Calculations with PBEsol, carried out in GPAW, gave the density of states near the Fermi level and formation energy of 10 crystals that contain sodium shown in the table. The values of mean atomic mass were taken from the formulas and were not part of the computed results.

| crystal | mean atomic mass (u) | DOS within 0.2 eV of the Fermi level (states/eV per atom) | formation energy (eV/atom) |
|---|---|---|---|
| NaO2 (Pnnm) | 18 | 1.103 | -0.7568 |
| NaTiO2 (R-3m) | 26 | 0.486 | -2.5180 |
| NaCaO2 (P4/mmm) | 24 | 1.596 | -1.8016 |
| Na3Hg (Fm-3m) | 67 | 0.415 | -0.1302 |
| NaAg (CsCl type) | 65 | 0.278 | 0.1285 |
| NaLi6Sc (R-3m) | 14 | 0.825 | 0.1517 |
| NaLuAl4 (Pm) | 51 | 0.450 | 0.0254 |
| NaInB2C2 (P-3m1) | 31 | 0.245 | 0.2233 |
| NaAuPb (Fmmm) | 142 | 0.342 | -0.2201 |
| Na2LiH6 (P-62m) | 7 | 0.258 | 0.3325 |

When the crystals were compared pairwise, the one with the higher formation energy usually had the lower density of states near the Fermi level. For NaLi6Sc and NaAuPb, the relation was reversed: NaLi6Sc had the higher formation energy (0.1517 eV/atom, compared with -0.2201 eV/atom), yet its density of states near the Fermi level (0.825 states/eV per atom) was higher than that of NaAuPb (0.342 states/eV per atom). NaO2 and NaTiO2 were also an exception: NaO2 had the higher formation energy (-0.7568 eV/atom against -2.5180 eV/atom), yet its density of states near the Fermi level was higher than that of NaTiO2 (1.103 states/eV per atom against 0.486 states/eV per atom). Grouping the crystals showed that the 3 that contain oxygen had an average density of states near the Fermi level of 1.062 states/eV per atom, while the remaining ones had an average of 0.402 states/eV per atom.